**Point defects in crystals that contain lead: change in volume per atom, maximum gap near the Fermi level and distance to the site's neighbours**

The table lists the change in volume per atom, maximum gap near the Fermi level and distance to the site's neighbours of 10 point defects in crystals that contain lead. All values were calculated with PBE in VASP 6.6.1.

| crystal | crystal structure | defect | change in volume (%) | max. gap near the Fermi level (eV) | mean distance to neighbours (Å) |
|---|---|---|---|---|---|
| ZrTi2Pb3O9 | P4mm | In-doped, cell of 30 atoms | 2.98 | 1.9 | 2.084 |
| BaSn2PbO6 | I-42m | Ta-doped, cell of 30 atoms | 1.57 | 1.5 | 2.015 |
| Ag2PbO2 | C2/c | 25% Zn | -1.34 | 1.4 | 1.885 |
| PbTiO3 | Cmm2 | N-doped, +1% biaxial strain in the (110) plane, cell of 30 atoms | -0.16 | 1.3 | 2.039 |
| PbTe | rock salt | Cu-doped, cell of 32 atoms | -0.96 | 0.7 | 3.051 |
| Si5PbC6 | P3m1 | Al-doped, cell of 36 atoms | 0.72 | 0.6 | 2.031 |
| PbS | rock salt | Se-doped, cell of 32 atoms | 0.70 | 0.5 | 3.057 |
| Pb3TeSeS | P3m1 | P-doped, cell of 24 atoms | -2.56 | 0.5 | 3.011 |
| Pb5Se4S | Immm | 12.5% P | -2.04 | 0.3 | 2.951 |
| Pb2TeSe | Pm | Au-doped, cell of 24 atoms | -1.86 | 0.3 | 2.993 |

- Now group the crystals. Those that contain oxygen number 4. Their maximum gap near the Fermi level averages 1.5 eV, against 0.5 eV for the others.
- Sort the crystals by maximum gap near the Fermi level. The change in volume per atom then mostly grows as well. So a larger maximum gap near the Fermi level tends to mean a larger change in volume per atom.
- The trend fails for Ag2PbO2 with 25% Zn and Al-doped Si5PbC6. Their maximum gap near the Fermi level values are 1.4 eV and 0.6 eV. Their change in volume per atom values are -1.34 % and 0.72 %. The change in volume per atom of Ag2PbO2 with 25% Zn is smaller, although its maximum gap near the Fermi level is larger.